# Volume per atom and formation energy of crystals of space group Pm-3m that contain gallium

Calculated values of the volume per atom and formation energy are reported for 12 crystals of space group Pm-3m that contain gallium. All calculations were performed with Quantum ESPRESSO at the PBE level.

| crystal | volume per atom (Å³) | formation energy (eV/atom) |
|---|---|---|
| LaGa6 | 29.673 | 0.25 |
| GaCd3N | 19.977 | 0.49 |
| Ga3InB | 18.455 | 0.38 |
| Mn3GaP | 16.956 | 0.19 |
| Cr3GaO | 11.274 | -0.31 |
| Cr3GaN | 11.196 | -0.22 |
| Mn3GaC | 11.034 | -0.16 |
| GaFe3N | 10.903 | -0.16 |
| Mn3GaN | 10.752 | -0.30 |
| ScGa3N4 | 10.304 | -0.41 |
| TiGa3N4 | 9.949 | -0.30 |
| Ti3GaN4 | 9.745 | -1.18 |

A larger volume per atom is generally accompanied by a higher formation energy, although the trend is not strict. This tendency is not followed by Cr3GaO and GaFe3N. Although the volume per atom of Cr3GaO is larger (11.274 Å³ against 10.903 Å³), its formation energy of -0.31 eV/atom is lower than the -0.16 eV/atom of GaFe3N. For the 7 crystals that contain nitrogen, the volume per atom averages 11.832 Å³, against 17.478 Å³ for all other entries. With 29.673 Å³, the volume per atom of LaGa6 is the largest in the set. The smallest volume per atom, 9.745 Å³, is calculated for Ti3GaN4.